# Results for crystals of space group R-3m: elastic constant C33, volume per atom and elastic constant C11

We ran LDA calculations in CP2K for 15 crystals of space group R-3m, and the table gives their elastic constant C33, volume per atom and elastic constant C11.

| crystal | C33 (GPa) | volume per atom (Å³) | C11 (GPa) |
|---|---|---|---|
| GeBi2I2 | 38.1 | 32.506 | 68.21 |
| In2SbP | 104.4 | 23.384 | 105.22 |
| Sc2Se3 | 50.2 | 22.625 | 110.99 |
| Cd2TeS | 106.2 | 22.967 | 107.10 |
| AsP3 | 65.9 | 16.848 | 174.25 |
| GeBi2Te2Se2 | 73.6 | 27.199 | 79.43 |
| La2Se3 | 30.1 | 31.322 | 73.72 |
| KScTe2 | 59.9 | 30.152 | 71.21 |
| Sb2S3 | 55.9 | 22.739 | 114.81 |
| YAlN2 | 439.2 | 11.009 | 358.06 |
| GeBi2Se4 | 78.1 | 24.304 | 79.48 |
| Ge2SeS | 120.3 | 19.752 | 140.83 |
| La2GeBr2 | 32.7 | 31.561 | 74.25 |
| Pb2TeS | 79.8 | 28.070 | 98.94 |
| Hg2SeS | 113.2 | 21.058 | 116.44 |

- Crystals with a larger volume per atom mostly have a lower elastic constant C11.
- Compare La2GeBr2 with KScTe2. With 31.561 Å³, La2GeBr2 has a larger volume per atom than KScTe2 (30.152 Å³), and still its elastic constant C11 of 74.25 GPa is higher than that of KScTe2, which is 71.21 GPa.
- For the elastic constant C11, the two ends of the table are GeBi2I2 at 68.21 GPa and YAlN2 at 358.06 GPa.

LDA usually gives volumes slightly smaller than measured ones, and so densities slightly too high.